Crystals that contain iodine: band gaps

Below are band gaps for 13 crystals that contain iodine. The values come from r2SCAN calculations run in Quantum ESPRESSO. Structures come from an earlier relaxation with PBE+D3(BJ). Mean atomic masses come from the formulas, not from the calculations.

\begin{tabular}{lrrr}
\hline
crystal & structure & band gap (eV) & mean atomic mass (u) \\
\hline
ZrIN & Pmmn & 1.7 & 77.4 \\
AgI & CsCl type & 0.6 & 117.4 \\
ZrTiI8 & C2 & 1.3 & 115.4 \\
Ag4I3Cl & P3m1 & 1.5 & 106.0 \\
SrZrI2O2 & P4mm & 1.6 & 77.4 \\
CaZrI2O2 & P4mm & 1.4 & 69.5 \\
AgI & rock salt & 1.2 & 117.4 \\
TiNbI8 & C2 & 0.0 & 115.6 \\
AgI & zinc blende & 1.8 & 117.4 \\
AgI & wurtzite & 1.8 & 117.4 \\
AgI & P6\_3mc & 1.8 & 117.4 \\
BaZrI2O2 & P4mm & 1.4 & 85.7 \\
AgI & P4/nmm & 1.6 & 117.4 \\
\hline
\end{tabular}

Only one element changes in the series CaZrI2O2 1.4 eV, SrZrI2O2 1.6 eV, BaZrI2O2 1.4 eV. The band gap does not move in one direction down the group. Here the mean atomic mass varies without a clear connection to the band gap.

Some of these crystals exist only on paper. Calculations like these cannot tell which of them can be made.